The table below lists the maximum shift of a host atom and outward shift of the neighbours of 19 point defects in crystals that contain phosphorus, all calculated with PBEsol in VASP.

\begin{tabular}{lrrrr}
\hline
crystal & crystal structure & defect & max. shift of a host atom (Å) & mean outward shift of neighbours (Å) \\
\hline
CdSnAsP & R3m & Sn vacancy, cell of 27 atoms & 2.431 & -0.7 \\
AlGa2AsP2 & P3m1 & P-on-Al antisite, cell of 24 atoms & 0.075 & 0.0 \\
Y2Sc2AlPN4 & Imm2 & Sc vacancy (6-fold site), cell of 29 atoms & 0.577 & 0.0 \\
Al3SbAsP & P3m1 & As-on-P antisite, cell of 24 atoms & 0.080 & 0.1 \\
In3AsPN & P3m1 & N vacancy, cell of 23 atoms & 0.576 & 0.0 \\
Ga8Sb2As3P3 & Pm & Ga vacancy (site 6 of 8), cell of 31 atoms & 0.648 & -0.3 \\
ZnGeP2 & I-42d & Ge vacancy, cell of 31 atoms & 0.220 & -0.2 \\
In3Sb2P & Imm2 & In vacancy (next to 2 P and 2 Sb), cell of 29 atoms & 0.569 & -0.4 \\
AlInSbP & P3m1 & Al-on-In antisite, cell of 36 atoms & 0.142 & -0.1 \\
AlGa3AsP3 & R3m & Ga-on-P antisite, cell of 32 atoms & 0.150 & 0.1 \\
Al2PN & P3m1 & N-on-P antisite, cell of 36 atoms & 0.385 & -0.3 \\
Al4Sb3P & P-43m & Al vacancy, cell of 31 atoms & 0.388 & -0.3 \\
GaAlP2 & P3m1 & P-on-Al antisite, cell of 36 atoms & 0.088 & 0.0 \\
AlGaIn2P4 & Pmm2 & P vacancy (next to 2 Ga and 2 In), cell of 31 atoms & 0.488 & -0.2 \\
GaP & R-3m & P-on-Ga antisite, +0.75\% biaxial strain in the (0001) plane, cell of 28 atoms & 0.146 & 0.0 \\
Ga2InAs2P & Imm2 & As-on-P antisite, cell of 30 atoms & 0.071 & 0.1 \\
Ga3InAsP3 & P3m1 & As-on-Ga antisite (next to 3 As and 1 P), cell of 32 atoms & 0.142 & 0.1 \\
In4Sb2AsP & Pmm2 & Sb vacancy (site 1 of 2), cell of 31 atoms & 0.651 & -0.3 \\
KNiPS4 & P4\_2/mnm & K vacancy, cell of 27 atoms & 0.035 & 0.0 \\
\hline
\end{tabular}

Broadly speaking, the crystals with a larger outward shift of the neighbours are those with a smaller maximum shift of a host atom, though the link is a tendency rather than a rule. A case that runs against it is the Sc vacancy in Y2Sc2AlPN4, whose outward shift of the neighbours of 0.0 Å exceeds the −0.2 Å of the Ge vacancy in ZnGeP2, while its maximum shift of a host atom of 0.577 Å is larger than the value for the Ge vacancy in ZnGeP2, 0.220 Å.

We find another departure from the pattern in the Ga-on-P antisite in AlGa3AsP3 and the P-on-Al antisite in AlGa2AsP2. With 0.1 Å, the outward shift of the neighbours of the Ga-on-P antisite in AlGa3AsP3 is larger than the 0.0 Å of the P-on-Al antisite in AlGa2AsP2, and yet the maximum shift of a host atom of the Ga-on-P antisite in AlGa3AsP3, 0.150 Å, is larger than that of the P-on-Al antisite in AlGa2AsP2, 0.075 Å. The maximum shift of a host atom ranges from 0.035 Å for the K vacancy in KNiPS4 up to 2.431 Å for the Sn vacancy in CdSnAsP.